This table contains the Debye temperature, minimum optical phonon frequency and Young's modulus of 10 crystals that contain boron. All values were obtained from calculations with PET-OMat-S in UPET 0.3.1.

```
crystal               elastic Debye temperature (K)  min. optical phonon at Γ (cm⁻¹)  Young's modulus (GPa)
Ga3InBAs5 (R3m)                               304.2                             34.7                  88.52
FeAuB8 (C2/m)                                 642.0                             51.1                 263.39
Ce2Pt3Ru3B4 (P6/mmm)                          365.1                             61.8                 221.04
B5Sb3As2 (R3m)                                507.5                             69.1                 208.24
ScBBi2O6 (R3)                                 292.1                             86.7                  78.30
AlInCo4B4 (Cmmm)                              496.3                            103.2                 192.55
NbGe2B (P3m1)                                 299.8                            118.2                  85.58
B3SbAsP (Cm)                                  622.8                            148.8                 248.38
B4SbAs2P (P-42m)                              626.5                            160.7                 251.01
B4AsP3 (I-42m)                                884.8                            255.7                 315.70
```

Of the crystals in the table, B4AsP3 has the highest Young's modulus (315.70 GPa) and ScBBi2O6 the lowest (78.30 GPa). Crystals with a higher Debye temperature tend to have a higher Young's modulus as well, although the relation is not strict. Compared with Ce2Pt3Ru3B4, B5Sb3As2 has the higher Debye temperature (507.5 K against 365.1 K) and nevertheless the lower Young's modulus (208.24 GPa against 221.04 GPa), contrary to the tendency.